For 9 films with (10-10) faces that contain oxygen, the ionisation energy and mean nearest-neighbour distance given here were obtained from PBEsol calculations carried out with Quantum ESPRESSO 7.5.

| crystal | crystal structure | film | ionisation energy (eV) | mean nearest-neighbour distance (Å) |
|---|---|---|---|---|
| CaMgO2(10-10) | R-3m | 4.6 Å | 3.6 | 2.03 |
| AlInCu2O4(10-10) | P-3m1 | 5.3 Å | 5.0 | 1.87 |
| MgO(10-10) | P6_3/mmc | 18.1 Å | 5.3 | 2.00 |
| LaScO3(10-10) | P6_3/mmc | 12.9 Å | 5.3 | 2.10 |
| ScGaO3(10-10) | P6_3/mmc | 5.7 Å | 5.8 | 1.94 |
| ZnO(10-10) | wurtzite | 8.4 Å | 5.9 | 1.90 |
| LiIO3(10-10) | P6_3 | 4.7 Å | 6.3 | 1.85 |
| Al2GaInO6(10-10) | P-3m1 | 5.5 Å | 6.3 | 1.87 |
| BeO(10-10) | wurtzite | 18.7 Å | 7.1 | 1.62 |

In general, a larger mean nearest-neighbour distance goes along with a lower ionisation energy in this set. This is not without exceptions. ScGaO3(10-10), whose mean nearest-neighbour distance of 1.94 Å is larger than that of AlInCu2O4(10-10) (1.87 Å), has an ionisation energy of 5.8 eV, which is higher than the 5.0 eV of AlInCu2O4(10-10). The mean nearest-neighbour distance is largest for LaScO3(10-10), at 2.10 Å, and smallest for BeO(10-10), at 1.62 Å.